## Crystals that contain nickel: maximum atomic spin moment and degree of spin polarisation near the Fermi level

We calculated the maximum atomic spin moment and degree of spin polarisation near the Fermi level of 16 crystals that contain nickel with PBE, using FLEUR. The results are shown in the table below. The atomic positions and cell shapes come from an earlier relaxation with PBEsol. Unlike the other columns, the mean atomic mass needs no calculation of this kind. We can work it out from the formula alone.

| crystal | mean atomic mass (u) | max. spin moment of an atom (μB) | degree of spin polarisation (%) |
|---|---|---|---|
| FeNi2Au (Pmma) | 93 | 2.93 | 65.0 |
| Fe2NiPt (I4/mmm) | 91 | 2.74 | 38.1 |
| LaGdNi4 (F-43m) | 88 | 6.93 | 9.1 |
| Co2Ni2Pt (R-3m) | 86 | 1.83 | 73.2 |
| Mn2Fe2Ni3Pt (Amm2) | 74 | 3.05 | 17.9 |
| MnNi2Sb (Heusler) | 74 | 3.42 | 9.4 |
| MnInNi2 (Heusler) | 72 | 3.41 | 33.4 |
| Co2NiAg (R3m) | 71 | 1.76 | 64.8 |
| MnFeNi5Pd (P4/mmm) | 64 | 3.44 | 38.8 |
| CoNiCu2 (P4mm) | 61 | 1.65 | 53.6 |
| CoNi2Cu (P2/m) | 60 | 1.67 | 71.8 |
| CoNi6Cu (P4/mmm) | 59 | 1.77 | 70.8 |
| FeCo2Ni4Cu (Pmm2) | 59 | 2.67 | 63.2 |
| FeNi3 (Pmmn) | 58 | 2.74 | 61.3 |
| Fe2CoNi (R-3m) | 57 | 2.34 | 39.2 |
| FeCo2NiB2 (Cm) | 42 | 1.91 | 46.1 |

The crystal with the largest maximum atomic spin moment is LaGdNi4 (6.93 μB), and the one with the smallest maximum atomic spin moment is CoNiCu2 (1.65 μB). As a rule, crystals with a larger maximum atomic spin moment have a lower degree of spin polarisation near the Fermi level, though the rule does not hold in every case.

FeNi2Au does not follow this pattern. Its maximum atomic spin moment of 2.93 μB is larger than the 1.91 μB of FeCo2NiB2, yet its degree of spin polarisation near the Fermi level, 65.0 %, is higher than that of FeCo2NiB2 (46.1 %). MnNi2Sb and MnFeNi5Pd have nearly the same maximum atomic spin moment, 3.42 μB and 3.44 μB, but their degree of spin polarisation near the Fermi level differs clearly: 9.4 % against 38.8 %.